This table gives calculated band gaps for 18 crystals of space group Cm. The calculations used LDA and were run in Quantum ESPRESSO. All structures had been relaxed with PBEsol before these calculations. The mean atomic mass comes straight from the formula, not from the calculations.

```
crystal      band gap (eV)  mean atomic mass (u)
ScNbGe2Te8             0.0                   109
ScNbSiGeTe8            0.0                   105
Cd4HgSe5               0.0                   105
Co2NiPt5Si8            0.0                    86
Nb3W3C5                0.0                    81
Sn4Se3S5               0.3                    73
NaLiAs2Se4             0.5                    62
AlIn2P3                1.1                    58
ScAlInN3               2.0                    38
AlInO3                 2.0                    38
Al2InN3                1.7                    35
Al2Ga3N5               2.6                    33
YAl4InN6               2.2                    33
YSc2AlN4               0.3                    33
Al5GaP6                1.5                    33
AlBAsN                 0.0                    32
Al3InN4                2.3                    31
Al2GaN3                3.4                    28
```

- The 3 crystals that contain gallium have a mean band gap of 2.5 eV, the rest one of 0.8 eV.
- Where the band gap is larger, the mean atomic mass is usually lower.
- AlIn2P3 and AlBAsN run the other way. The band gap of AlIn2P3, at 1.1 eV, is larger than the 0.0 eV of AlBAsN, yet the mean atomic mass of AlIn2P3 is higher, at 58 u against 32 u.

LDA usually gives band gaps that are smaller than the measured ones.